# On the formation energy and volume per atom of crystals of two elements

The table below lists the formation energy and volume per atom of 10 crystals of two elements, which I calculated with PET-OMAD-S in UPET 0.3.1. The column with the mean atomic mass needs no calculation, since the formula already fixes it.

\begin{tabular}{lrrr}
\hline
crystal & mean atomic mass (u) & formation energy (eV/atom) & volume per atom (Å³) \\
\hline
Ti2C (R-3m) & 36 & -0.723 & 12.94 \\
SiGe (I2\_12\_12\_1) & 50 & 0.009 & 21.24 \\
Al5Cd (P2/m) & 41 & 0.069 & 17.23 \\
Al2Cu (I4/mmm) & 39 & -0.106 & 14.13 \\
Cu3Sn (Pmmn) & 77 & -0.021 & 13.79 \\
W2N (I4\_1/amd) & 127 & -0.198 & 11.95 \\
TaRu (CsCl type) & 141 & -0.296 & 15.46 \\
Ta3In5 (Im-3m) & 140 & 0.430 & 19.72 \\
CsRb3 (Fm-3m) & 97 & -0.002 & 90.35 \\
MgAl (Imma) & 26 & 0.029 & 18.87 \\
\hline
\end{tabular}

If I compare two crystals from the table, the one with the higher formation energy more often than not has the larger volume per atom. I would point to Al5Cd and CsRb3 as a case that goes against this. Although Al5Cd has the higher formation energy (0.069 eV/atom, compared with -0.002 eV/atom), its volume per atom (17.23 Å³) is smaller than that of CsRb3 (90.35 Å³). The volume per atom ranges from 11.95 Å³ for W2N up to 90.35 Å³ for CsRb3.